# Crystals that contain hafnium and their formation energy, volume per atom and maximum atomic spin moment

I calculated the formation energy, volume per atom and maximum atomic spin moment of 11 crystals that contain hafnium with PBE+U, running VASP 6.6.1, and set out the values in the table below. Unlike the other columns, the mean atomic mass requires no calculation of the kind described here, since it is fixed by the formula.

\begin{tabular}{lrrrr}
\hline
crystal & formation energy (eV/atom) & mean atomic mass (u) & volume per atom (Å³) & max. spin moment of an atom (μB) \\
\hline
HfNb2NiO8 (P2) & -2.99 & 46 & 11.9 & 1.80 \\
LiHf2NiF11 (C2/m) & -3.71 & 42 & 13.6 & 1.86 \\
Eu4Hf3TiO12 (P4/mmm) & -3.69 & 69 & 13.7 & 6.74 \\
LiHf2MnF11 (Cm) & -3.84 & 42 & 14.2 & 4.69 \\
Ba4Hf3VO12 (P4/mmm) & -3.58 & 66 & 14.3 & 1.00 \\
RbHfCoF7 (Cmcm) & -3.44 & 46 & 14.8 & 2.80 \\
Hf2MnAu2F14 (C2/m) & -3.03 & 56 & 15.7 & 4.69 \\
KHf2MnF11 (P-1) & -3.83 & 44 & 15.8 & 4.70 \\
CsHfMnF7 (Cmcm) & -3.65 & 50 & 16.3 & 4.70 \\
Gd2HfCu9 (R-3m) & -0.06 & 89 & 16.4 & 6.93 \\
Gd3Hf2AuBi3 (P6\_3/mcm) & -0.52 & 184 & 26.0 & 6.98 \\
\hline
\end{tabular}

I find that volume per atom and maximum atomic spin moment tend to rise together: where the volume per atom is larger, the maximum atomic spin moment is usually larger as well. A counterexample: Hf2MnAu2F14 (volume per atom 15.7 Å³, maximum atomic spin moment 4.69 μB) and Eu4Hf3TiO12 (volume per atom 13.7 Å³, maximum atomic spin moment 6.74 μB). The volume per atom of Hf2MnAu2F14 is larger, yet its maximum atomic spin moment is smaller. Likewise, Ba4Hf3VO12 has a larger volume per atom than LiHf2NiF11, at 14.3 Å³ against 13.6 Å³, while its maximum atomic spin moment of 1.00 μB is nonetheless smaller than the value of 1.86 μB for LiHf2NiF11. No crystal in the table exceeds Gd3Hf2AuBi3 in maximum atomic spin moment (6.98 μB), and none falls below Ba4Hf3VO12 (1.00 μB).